Calculated density and maximum atomic spin moment of crystals of space group R3m

Using PBEsol as implemented in VASP, the density and maximum atomic spin moment were computed for 14 crystals of space group R3m. The table summarizes these values.

| crystal | density (g/cm³) | max. spin moment of an atom (μB) |
|---|---|---|
| Ni2NF | 5.67 | 0.5 |
| SrEuAsI | 5.63 | 6.6 |
| Co2Cu3AgSb2 | 9.11 | 0.2 |
| CaRu2PbO6 | 7.55 | 1.1 |
| Co2NiCu | 9.42 | 1.6 |
| ZrHf2Cr2N5 | 10.03 | 2.4 |
| V2Ga2Fe3Co | 8.60 | 0.4 |
| TaNb2Co8Mo | 10.72 | 0.1 |
| FeCo2 | 8.72 | 2.7 |
| YZnFeO4 | 5.34 | 3.4 |
| ScFeSb2O6 | 5.31 | 4.0 |
| Co7W3Mo3 | 12.96 | 0.9 |
| CrAgO2 | 6.99 | 2.7 |
| KCrSe2 | 4.54 | 3.0 |

Among the crystals in the table, SrEuAsI has the largest maximum atomic spin moment, at 6.6 μB, and TaNb2Co8Mo the smallest, at 0.1 μB. Crystals with a higher density tend to have a smaller maximum atomic spin moment, although the relation is not strict. The comparison of ZrHf2Cr2N5 with Ni2NF runs against this pattern. Although ZrHf2Cr2N5 has a higher density (10.03 g/cm³ versus 5.67 g/cm³), its maximum atomic spin moment of 2.4 μB is larger than that of Ni2NF (0.5 μB). Another case that runs against the tendency involves SrEuAsI and KCrSe2. The density is higher for SrEuAsI, at 5.63 g/cm³, than for KCrSe2, at 4.54 g/cm³, whereas the maximum atomic spin moment is larger for SrEuAsI (6.6 μB) than for KCrSe2 (3.0 μB). These calculations say nothing about whether every crystal listed can actually be made, and some exist only on paper.